Listed below are the mean nearest-neighbour distance, shear modulus and density of 12 crystals that contain cobalt, as calculated in LAMMPS with EAM.

```
crystal	mean nearest-neighbour distance (Å)	shear modulus (GPa)	density (g/cm³)
Co3PdPt3 (R3)	2.593	66.55	15.61
CoNiPd2Pt2 (P4mm)	2.607	62.84	14.74
Fe2CoNi2Pt3 (R3m)	2.535	52.74	14.45
FeCoPt (Imm2)	2.537	46.74	14.17
Co10NiPt5 (Pm)	2.513	57.80	14.10
Co3NiPdPt (Pmm2)	2.534	57.47	12.06
CoNiPd2 (Pmmm)	2.636	56.32	10.43
FeCoPd2 (P2/m)	2.643	58.03	10.27
CoCu2 (I4/mmm)	2.531	56.49	8.87
Fe3Co8Pd (P2/m)	2.506	48.13	8.85
CoNiCu2 (P2/c)	2.509	60.03	8.82
Al3CoNi2 (P2/m)	2.447	80.89	6.20
```

The highest shear modulus in the table belongs to Al3CoNi2, at 80.89 GPa, while the lowest is that of FeCoPt, at 46.74 GPa. The density does not appear to follow the shear modulus in any consistent way across this set of crystals. Among the 4 crystals that contain iron, the shear modulus averages 51.41 GPa, whereas the remaining crystals average 62.30 GPa. With values of 57.80 GPa and 58.03 GPa, Co10NiPt5 and FeCoPd2 are nearly alike in shear modulus, whereas their density of 14.10 g/cm³ and 10.27 g/cm³ sets them clearly apart.